Poisson's ratio, maximum zone-centre phonon frequency without LO shift, lattice parameter a and shear modulus of crystals with the zinc-blende structure

Each row of the table belongs to one of 8 crystals with the zinc-blende structure and gives Poisson's ratio, maximum zone-centre phonon frequency without LO shift, lattice parameter a and shear modulus, calculated with Stillinger-Weber in LAMMPS.

```
crystal  Poisson's ratio  max. phonon at Γ, no LO shift (cm⁻¹)  a (Å)  shear modulus (GPa)
GaN                0.281                                 866.6   4.51               105.61
CdS                0.222                                 383.0   5.83                41.66
CdSe               0.256                                 259.7   6.05                31.25
HgS                0.342                                 349.1   5.86                24.21
ZnS                0.373                                 473.4   5.41                21.83
ZnTe               0.327                                 279.6   6.10                19.99
HgSe               0.338                                 216.3   6.08                18.81
HgTe               0.347                                 170.8   6.46                14.42
```

Looking at the shear modulus alone, the range runs from 14.42 GPa for HgTe to 105.61 GPa for GaN. A tendency is clear: where the lattice parameter a is larger, the shear modulus is mostly lower.

CdSe runs against this: its lattice parameter a is larger than that of ZnS (6.05 Å against 5.41 Å), yet its shear modulus, 31.25 GPa, is higher than the 21.83 GPa of ZnS. Down the group, the shear modulus shows no steady trend: ZnS 21.83 GPa, CdS 41.66 GPa, HgS 24.21 GPa.